## Calculated values of distance to the site's neighbours, change in volume per atom and substitution energy for aluminium-doped crystals that contain silicon

For 15 aluminium-doped crystals that contain silicon, I calculated the distance to the site's neighbours, change in volume per atom and substitution energy with PBEsol as implemented in VASP. The results are collected in the following table.

| crystal | crystal structure | defect | mean distance to neighbours (Å) | change in volume (%) | substitution energy (eV) |
|---|---|---|---|---|---|
| CoNiSi2 | Pmmm | Al-doped, −3.6% biaxial strain in the (100) plane, cell of 32 atoms | 2.6425 | 3.574 | 2.4 |
| Ni2SiO4 | spinel | Al-doped, cell of 28 atoms | 1.7997 | 0.523 | 0.3 |
| TiSiC2 | P3m1 | Al-doped, cell of 36 atoms | 1.9936 | 0.078 | 1.5 |
| Si3GeO8 | Cmmm | Al-doped, cell of 24 atoms | 1.8707 | 1.772 | 1.0 |
| CoSi2 | R-3m | Al-doped, −2.25% biaxial strain in the (111) plane, cell of 24 atoms | 2.4558 | 2.281 | 3.2 |
| CoNiSi4 | P4/mmm | Al-doped, −1% biaxial strain in the (001) plane, cell of 24 atoms | 2.3531 | 0.673 | 0.0 |
| Si2GeSnO8 | P1 | Al-doped, cell of 24 atoms | 1.7450 | 3.962 | 2.7 |
| HfSiSn2O8 | Cmm2 | Al-doped, cell of 48 atoms | 1.9717 | -1.490 | -1.6 |
| ZnSiN2 | R3m | Al-doped, cell of 28 atoms | 1.7956 | 0.327 | -0.7 |
| WMoSi4 | P2_1/m | Al-doped, cell of 24 atoms | 2.6339 | 0.660 | 0.3 |
| Ni2Si | Pnma | Al-doped, cell of 24 atoms | 2.5515 | 1.568 | 0.7 |
| Si7Ge | R3m | Al-doped, cell of 32 atoms | 2.4175 | 0.486 | 0.9 |
| Si2GeN4 | I-42d | Al-doped, cell of 28 atoms | 1.8579 | 1.555 | 1.2 |
| Pd6SiGe2 | P-6 | Al-doped, cell of 27 atoms | 2.5232 | -0.192 | -0.5 |
| TiTaSi4 | F222 | Al-doped, cell of 36 atoms | 2.8319 | 0.536 | 0.3 |

I obtain the largest distance to the site's neighbours for Al-doped TiTaSi4, with 2.8319 Å, and the smallest for Al-doped Si2GeSnO8, with 1.7450 Å. I could not identify a clear trend linking the changes in volume per atom to the distances to the site's neighbours in this set. A similar change in volume per atom does not imply a similar distance to the site's neighbours, as Al-doped Ni2Si and Al-doped Si2GeN4 show: their changes in volume per atom are 1.568 % and 1.555 %, their distances to the site's neighbours 2.5515 Å and 1.8579 Å. I find a mean distance to the site's neighbours of 1.8468 Å for the 4 crystals that contain oxygen, and 2.3688 Å for the rest.

The defects are neutral, and their energies are for atoms exchanged with the pure elements.